**Crystals of space group P4_2/nmc and their formation energy and maximum atomic spin moment**

For 10 crystals of space group P4_2/nmc we compute the formation energy and maximum atomic spin moment with PBE+U, using VASP, and collect the results in the table below. We derive the mean atomic mass from the formula alone, not from the calculations.

| crystal | formation energy (eV/atom) | max. spin moment of an atom (μB) | mean atomic mass (u) |
|---|---|---|---|
| CoCu6O4 | -0.60 | 2.6 | 46 |
| GdMn4B4 | -0.34 | 6.9 | 47 |
| FeCu6O4 | -0.63 | 3.7 | 46 |
| MnCu6O4 | -0.74 | 4.6 | 45 |
| GdRh4B4 | -0.57 | 6.9 | 68 |
| Li2FeCu4O4 | -1.06 | 3.7 | 35 |
| EuRh4B4 | -0.44 | 6.6 | 67 |
| Li4CoAg2O4 | -1.39 | 2.7 | 33 |
| GdPd4B4 | -0.28 | 6.9 | 70 |
| Tl6CoO4 | -0.75 | 2.6 | 123 |

As a rule, though not without exception, the crystals with the larger maximum atomic spin moment also show the higher formation energy. Li2FeCu4O4 and CoCu6O4 depart from the trend. With a maximum atomic spin moment of 3.7 μB, Li2FeCu4O4 exceeds CoCu6O4 (2.6 μB), yet the formation energy of Li2FeCu4O4, -1.06 eV/atom, is lower than that of CoCu6O4, -0.60 eV/atom. If we separate the 4 crystals that contain boron from the rest, their mean maximum atomic spin moment is 6.8 μB, against 3.3 μB for the remainder.